# Computed volume per atom and density for crystals of space group Cmcm

The table below holds the volume per atom and density of 8 crystals of space group Cmcm, obtained from r2SCAN calculations performed in GPAW 26.7.0. The mean atomic mass is not a calculated result but follows from the chemical formula.

| crystal | volume per atom (Å³) | density (g/cm³) | mean atomic mass (u) |
|---|---|---|---|
| AuI | 29.124 | 9.23 | 161.9 |
| TlPbI3 | 42.151 | 6.24 | 158.5 |
| HfNi | 16.016 | 12.30 | 118.6 |
| TlCu2Br3 | 27.297 | 5.79 | 95.2 |
| MnCu2Sn | 15.059 | 8.29 | 75.2 |
| ZrNi | 16.523 | 7.53 | 75.0 |
| TiNi | 13.530 | 6.54 | 53.3 |
| NaSbO3 | 11.316 | 5.66 | 38.5 |

In most cases, the mean atomic mass is higher where the volume per atom is larger. TlPbI3 departs from this trend: its volume per atom of 42.151 Å³ exceeds the 29.124 Å³ of AuI, yet its mean atomic mass of 158.5 u is lower than the 161.9 u of AuI. At the extremes of volume per atom lie TlPbI3, with 42.151 Å³, and NaSbO3, with 11.316 Å³. For the 3 crystals that contain nickel, the volume per atom averages 15.356 Å³, compared with 24.989 Å³ for the rest. The volume per atom shows no steady trend as one element descends its group: TiNi 13.530 Å³, ZrNi 16.523 Å³, HfNi 16.016 Å³.